For this part of the report we calculated the minimum optical phonon frequency, Young's modulus and elastic constant C13 of 11 crystals that contain sulfur using PET-MAD-S 1.6 in UPET, and the results are collected in the table.

```
crystal      structure  min. optical phonon at Γ (cm⁻¹)  Young's modulus (GPa)  C13 (GPa)
WTeS6           P4/mmm                             -149                     51      10.04
Cu2HgSiS4          I-4                               46                     69      64.06
B2CS               R3m                              283                    380      60.31
CdHgS2          P4/mmm                               53                     73      58.02
ScAl2GaS6           R3                              100                    103      58.96
ZnHg4S5          I-4m2                               20                     46      52.48
BeAg2GeS4        I-42m                               49                     70      51.25
Mg2Hg4Te3S3       P3m1                               15                     38      32.64
Zn6TeSe2S3        P3m1                               33                     78      37.37
HfBeAg2S4        I-42m                               42                     38      55.92
CaPb3Se2S2      P4/mmm                               14                     73      18.94
```

Cu2HgSiS4 comes out with the highest elastic constant C13 in the table, 64.06 GPa, while WTeS6 has the lowest, 10.04 GPa. In general, the minimum optical phonon frequency and the elastic constant C13 go up together, although not in every case. One case that goes against this is CdHgS2 compared with Cu2HgSiS4. With a minimum optical phonon frequency of 53 cm⁻¹ against 46 cm⁻¹, CdHgS2 has the higher minimum optical phonon frequency, but its elastic constant C13 of 58.02 GPa is lower than the 64.06 GPa of Cu2HgSiS4. The 3 crystals that contain tellurium have a mean elastic constant C13 of 26.68 GPa, compared with 52.49 GPa for the others. In the phonon table, a negative frequency stands for an imaginary one, which means the structure is not stable in this form.